We calculated band gaps for 13 crystals of space group R3 with LDA, using Quantum ESPRESSO, and put the results in the table below. Before any of this, the crystal structures were relaxed using PBE. Just to be clear, the mean atomic mass comes from the formula, not from the calculations.

<table>
<tr><th>crystal</th><th>mean atomic mass (u)</th><th>band gap (eV)</th></tr>
<tr><td>Al3GaO6</td><td>25</td><td>4.5</td></tr>
<tr><td>Na3NbH6O7</td><td>16</td><td>4.3</td></tr>
<tr><td>Na3TaH6O7</td><td>22</td><td>4.1</td></tr>
<tr><td>Na3VH6O7</td><td>14</td><td>3.9</td></tr>
<tr><td>Na3AsH6O7</td><td>15</td><td>3.7</td></tr>
<tr><td>ScAlGa2O6</td><td>31</td><td>3.6</td></tr>
<tr><td>LaYScSbO6</td><td>49</td><td>2.9</td></tr>
<tr><td>Sc3AlGa4S12</td><td>41</td><td>1.1</td></tr>
<tr><td>NaLiNbPS6</td><td>35</td><td>0.7</td></tr>
<tr><td>Ni3PdSi4</td><td>49</td><td>0.0</td></tr>
<tr><td>CoCuGe2O6</td><td>36</td><td>0.0</td></tr>
<tr><td>Pd4Si3Ge</td><td>73</td><td>0.0</td></tr>
<tr><td>Ni3Si4Ge</td><td>45</td><td>0.0</td></tr>
</table>

Look at Na3VH6O7 3.9 eV, Na3NbH6O7 4.3 eV, Na3TaH6O7 4.1 eV. One element moves down the group, and band gap doesn't move in a single direction. Crystals with a higher mean atomic mass mostly have a smaller band gap. It doesn't hold for LaYScSbO6 compared with CoCuGe2O6. Its mean atomic mass is higher (49 u against 36 u), yet its band gap, at 2.9 eV, is larger than that of CoCuGe2O6, at 0.0 eV. Averaged over the 8 crystals that contain oxygen, band gap comes to 3.4 eV. For all the others it's 0.4 eV. Keep in mind that some of these crystals exist only on paper, and calculations of this kind can't say whether every one of them can be made.